Computed values of lattice parameter a, density and lattice parameter b for crystals of space group Ibam

Calculated values of the lattice parameter a, density and lattice parameter b are given below for 7 crystals of space group Ibam. They were obtained with PBE+D3(BJ), using CP2K. Unlike the other quantities, the mean atomic mass follows from the formula and is not a calculated result.

| crystal | mean atomic mass (u) | a (Å) | density (g/cm³) | b (Å) |
|---|---|---|---|---|
| Sr2TeCl2 | 75 | 8.069 | 3.22 | 10.58 |
| Sr2SeCl2 | 65 | 7.847 | 3.14 | 10.74 |
| Sr2SCl2 | 56 | 7.699 | 2.88 | 10.89 |
| Ba2ZnBi2 | 152 | 7.341 | 6.64 | 14.43 |
| Ca2ZnBi2 | 113 | 6.775 | 6.34 | 13.19 |
| GeS2 | 46 | 5.532 | 3.03 | 9.23 |
| SiS2 | 31 | 5.264 | 2.18 | 9.69 |

Of all entries, the lattice parameter b of Ba2ZnBi2 is the largest, with 14.43 Å. The lattice parameter b of GeS2 is the smallest, with 9.23 Å. In general, a larger lattice parameter b is accompanied by a higher mean atomic mass, although the relation is not strict. The tendency does not hold for Sr2SCl2 and Sr2TeCl2. Here Sr2SCl2 has the larger lattice parameter b (10.89 Å, against 10.58 Å for Sr2TeCl2), but its mean atomic mass, 56 u, is lower than the 75 u found for Sr2TeCl2. In the series Sr2SCl2 10.89 Å, Sr2SeCl2 10.74 Å, Sr2TeCl2 10.58 Å, in which a single element is replaced by the next one down its group, the lattice parameter b falls at each step.